**Maximum atomic spin moments for a set of crystals that contain phosphorus**

Given: the maximum atomic spin moments of 8 crystals that contain phosphorus, as calculated with PBE in VASP. The mean atomic mass needs no calculation of the crystal. The formula gives it.

\begin{tabular}{lrrr}
\hline
crystal & structure & mean atomic mass (u) & max. spin moment of an atom (μB) \\
\hline
K2LiCoP2 & Ibam & 34.3 & 0.01 \\
Ni3BP & Cmcm & 43.6 & 0.00 \\
Sc4Fe7P2 & Pbam & 48.7 & 2.16 \\
BaFe2P4 & Fddd & 53.3 & 0.00 \\
Fe3NiAsP & Pmc2\_1 & 55.4 & 2.35 \\
Ba2Co6P5 & I4/mmm & 60.2 & 0.12 \\
Zr2CoAsP & P6\_3/mmc & 69.5 & 0.48 \\
Co2Rh3Sn2P & Pbam & 86.9 & 0.00 \\
\hline
\end{tabular}

No clear link between maximum atomic spin moment and mean atomic mass appears in these data. The 3 crystals that contain iron have a mean maximum atomic spin moment of 1.50 μB, the others one of 0.12 μB.